# Crystals that contain yttrium, band gaps

Below are band gaps of 6 crystals that contain yttrium, calculated with LAK using VASP. All structures had been relaxed with PBE before these runs. Mean atomic masses are from the formulas, not from the runs.

```
crystal	structure	mean atomic mass (u)	band gap (eV)
YFe3	R-3m	64.1	0.00
YInN2	P4/mmm	57.9	0.15
YCd4SbO4	P4/mmm	72.4	0.35
YMgAuSn	F-43m	107.2	0.00
YScAlN3	Imm2	33.8	1.24
Y2SeO2	I4/mmm	57.8	2.68
```

Similar mean atomic mass does not mean similar band gap: YInN2 and Y2SeO2 have 57.9 u and 57.8 u, but 0.15 eV and 2.68 eV. Crystals with a higher mean atomic mass mostly have a smaller band gap. An exception: YCd4SbO4 has a higher mean atomic mass than YFe3 (72.4 u, 64.1 u), and still its band gap is larger (0.35 eV, 0.00 eV).